Here 9 crystals of space group P6_3/mmc are listed with band gaps. These values were calculated in FLEUR with PBE. The column of mean atomic mass needs no calculation. The formula fixes it.

| crystal | mean atomic mass (u) | band gap (eV) |
|---|---|---|
| C | 12 | 3.35 |
| AlCuO2 | 31 | 1.82 |
| AlAgO2 | 42 | 1.43 |
| WN2 | 71 | 1.22 |
| AlAuO2 | 64 | 0.60 |
| Li3Bi | 57 | 0.42 |
| ZrCuPb | 121 | 0.00 |
| ScZn3 | 60 | 0.00 |
| MgAg2 | 80 | 0.00 |

In the series AlCuO2 1.82 eV, AlAgO2 1.43 eV, AlAuO2 0.60 eV, one element moves down a group. The band gap drops with every step. A higher mean atomic mass mostly goes with a smaller band gap. This is a tendency, not a strict rule. The tendency fails for WN2 and Li3Bi. The mean atomic mass is 71 u for WN2 and 57 u for Li3Bi. The band gap is 1.22 eV for WN2 and 0.42 eV for Li3Bi, so that of WN2 is larger.

Measured band gaps are usually larger than those from PBE.